# A table of ionisation energy, electron affinity and band gap for films with (110) faces that contain phosphorus

This table gives calculated values of ionisation energy, electron affinity and band gap for 7 films with (110) faces that contain phosphorus. The calculations were done with r2SCAN in GPAW 26.7.0. These calculations start from crystal structures that had been relaxed with another method, namely PBEsol.

```
crystal,crystal structure,film,ionisation energy (eV),electron affinity (eV),band gap (eV)
Ga5Sb2P3(110),–,"10 Å, Sb at the surface",4.3,4.103,0.148
BP(110),zinc blende,11.2 Å,5.7,5.271,0.470
AlP(110),zinc blende,5.8 Å,5.8,5.161,0.630
YInP2(110),–,"8 Å, Y at the surface",4.6,3.766,0.814
SrCaPBr(110),P4/mmm,6.1 Å,3.6,2.348,1.299
InP(110),zinc blende,18.7 Å,5.4,4.048,1.359
GaP(110),zinc blende,7.7 Å,5.6,4.149,1.494
```

As a rule, crystals with a larger electron affinity also have a higher ionisation energy, though there are exceptions. Not every pair follows this. The ionisation energy of Ga5Sb2P3(110) (4.3 eV) is lower than that of YInP2(110) (4.6 eV), even though Ga5Sb2P3(110) has a larger electron affinity, 4.103 eV against 3.766 eV. Two crystals can share nearly the same electron affinity and still differ in ionisation energy: Ga5Sb2P3(110) has 4.103 eV and 4.3 eV, while GaP(110) has 4.149 eV and 5.6 eV.